Band gaps of crystals that contain zirconium, calculated values

The following table gives band gaps for 8 crystals that contain zirconium. The values were obtained from rSCAN calculations performed with VASP. The structures used here are those obtained from an earlier relaxation with PBEsol. The values of mean atomic mass derive from the composition, not from the calculations.

| crystal | structure | mean atomic mass (u) | band gap (eV) |
|---|---|---|---|
| NaZr2BiO6 | P4/mmm | 51.0 | 2.373 |
| ScZrPt4 | F-43m | 152.8 | 0.000 |
| Zr2HfGeO8 | I-4 | 46.8 | 4.757 |
| ZrP | P6_3/mmc | 61.1 | 0.000 |
| ZrTaNbMo3C6 | Pm | 60.4 | 0.000 |
| BaCaZr2O6 | Pmm2 | 45.6 | 3.809 |
| Zr4TaNbW2C8 | P-1 | 68.9 | 0.000 |
| ZrSe2 | Pca2_1 | 83.1 | 0.777 |

Of the crystals listed, 3 contain oxygen. Their mean band gap is 3.646 eV, while that of the others is 0.155 eV. Crystals with a larger band gap tend to have a lower mean atomic mass. ZrSe2 and ZrTaNbMo3C6 run against this tendency. The band gap of ZrSe2 is larger (0.777 eV against 0.000 eV), yet its mean atomic mass is higher (83.1 u against 60.4 u).